### Computed band gaps: crystals that contain calcium

The table lists band gaps for 13 crystals that contain calcium, calculated with PBE+D3 in GPAW. Atomic positions and cells were first relaxed with PBEsol. Mean atomic mass is fixed by the formula, so it is not a result of these calculations.

```
crystal	structure	mean atomic mass (u)	band gap (eV)
CaHgAs	P-62m	105.2	0.00
CaMg2Bi2	P-3m1	101.3	0.55
Ca3Hg3As2P	P-62m	100.3	0.00
CaTe	rock salt	83.8	1.49
CaCd2P2	P-3m1	65.4	1.00
Ca4Sb2O	I4/mmm	60.0	0.88
CaZn2P2	P-3m1	46.6	0.82
Ca3AsCl3	Pm-3m	43.1	1.76
Ca3PCl3	Pm-3m	36.8	1.77
CaCdC2O6	R-3	27.3	3.61
CaMgO2	R-3m	24.1	4.47
CaZnC2O6	R-3	22.5	4.05
CaMgC2O6	R-3	18.4	5.08
```

Mean band gap: 4.25 eV for the 3 crystals that contain carbon, 1.27 eV for the rest. The band gap and the mean atomic mass tend to move in opposite directions: a larger band gap mostly comes with a lower mean atomic mass. An exception: CaTe has a larger band gap than CaZn2P2 (1.49 eV against 0.82 eV), while its mean atomic mass is higher (83.8 u against 46.6 u). As usual for PBE+D3, the calculated band gaps are likely smaller than measured values.